For 10 point defects in crystals that contain chlorine, the gap between filled and empty levels and substitution energy were calculated with PBEsol using VASP 6.6.1. The values are given below.

| crystal | crystal structure | defect | gap between filled and empty levels (eV) | substitution energy (eV) |
|---|---|---|---|---|
| AgCl | rock salt | Cs-doped, cell of 32 atoms | 0.99 | -3.051 |
| Li6BrCl5 | P2/m | F-doped, cell of 24 atoms | 4.70 | -1.519 |
| SrCl2 | Pnnm | Br-doped, cell of 24 atoms | 5.03 | 0.400 |
| LiInAsCl | R3m | I-doped, cell of 28 atoms | 0.85 | 0.701 |
| CsHClF | Ima2 | O-doped, cell of 32 atoms | 1.13 | 1.995 |
| Mg4AsCl5 | P-62m | S-doped, cell of 30 atoms | 0.06 | 2.269 |
| Cs2BrCl | P4/mmm | Te-doped, +1.2% biaxial strain in the (001) plane, cell of 32 atoms | 0.00 | 3.328 |
| Li2ZnCl4 | spinel | Te-doped, cell of 28 atoms | 0.00 | 3.404 |
| Ca2NCl | R-3m | Ge-doped, cell of 28 atoms | 0.00 | 3.726 |
| LiCl | R-3m | Cd-doped, +1% biaxial strain in the (111) plane, cell of 32 atoms | 0.02 | 4.020 |

Gap between filled and empty levels and substitution energy run roughly against each other: the crystals with a larger gap between filled and empty levels mostly have a lower substitution energy. An exception is found for Br-doped SrCl2 and Cs-doped AgCl: Br-doped SrCl2 has the larger gap between filled and empty levels of the two (5.03 eV against 0.99 eV), yet its substitution energy is higher (0.400 eV against -3.051 eV). The energies given are for neutral defects, where atoms are exchanged with the pure elements.